## Change in volume per atom and substitution energy for a set of indium-doped crystals

We calculated the change in volume per atom and substitution energy of 19 indium-doped crystals with r2SCAN in the unnamed plane-wave code and give the results in the table.

| crystal | crystal structure | defect | change in volume (%) | substitution energy (eV) |
|---|---|---|---|---|
| BeSiN2 | Pna2_1 | In-doped, cell of 32 atoms | 4.060 | 6.72 |
| CoSi | CsCl type | In-doped, cell of 32 atoms | 4.344 | 6.45 |
| Mg2Zn3S5 | R3m | In-doped, cell of 40 atoms | 1.399 | 3.23 |
| ReMoTe2S2 | Imm2 | In-doped, cell of 24 atoms | 6.460 | 1.65 |
| GaCo | CsCl type | In-doped, cell of 32 atoms | 1.841 | 1.31 |
| VAl3 | I4/mmm | In-doped, cell of 36 atoms | 1.439 | 1.21 |
| Al5Mo | P6_322 | In-doped, cell of 36 atoms | 1.351 | 1.18 |
| Ti2Ga | P6_3/mmc | In-doped, cell of 36 atoms | 1.296 | 1.00 |
| SiGe | zinc blende | In-doped, cell of 54 atoms | 1.108 | 0.99 |
| Sr2AlGa3Au4 | C222 | In-doped, cell of 30 atoms | 1.495 | 0.88 |
| TiNbAl6 | C2/m | In-doped, cell of 24 atoms | 1.705 | 0.77 |
| MnAl12 | Im-3 | In-doped, cell of 26 atoms | 2.006 | 0.73 |
| NiPdSi2 | Pmn2_1 | In-doped, cell of 32 atoms | 2.024 | 0.53 |
| Al3GaP2N2 | P3m1 | In-doped, cell of 32 atoms | 1.808 | 0.41 |
| TaW2C | R-3m | In-doped, cell of 28 atoms | 0.100 | 0.38 |
| CaPd5Se | P4/mmm | In-doped, cell of 28 atoms | -0.965 | 0.17 |
| Si5Ge6Sn | P3m1 | In-doped, cell of 48 atoms | -0.352 | -0.11 |
| Ag4SnBi | F-43m | In-doped, cell of 24 atoms | -1.411 | -0.23 |
| CuAgHgSnS4 | I-4 | In-doped, cell of 32 atoms | -0.083 | -0.31 |

- The change in volume per atom and the substitution energy tend to go together. A larger change in volume per atom usually comes with a higher substitution energy.
- Compare In-doped NiPdSi2 and In-doped Mg2Zn3S5: the change in volume per atom is 2.024 % for In-doped NiPdSi2 and 1.399 % for In-doped Mg2Zn3S5, while the substitution energy is 0.53 eV and 3.23 eV. So here the larger change in volume per atom goes with the lower substitution energy.
- A further case is In-doped Al3GaP2N2 compared with In-doped Ti2Ga. Although In-doped Al3GaP2N2 has the larger change in volume per atom of the two, at 1.808 % against 1.296 %, it shows the lower substitution energy, 0.41 eV against 1.00 eV.
- The mean change in volume per atom is -0.615 % for the 3 crystals that contain tin and 1.967 % for those that do not.

For these energies, the defects are taken as neutral and the atoms are exchanged with the pure elements.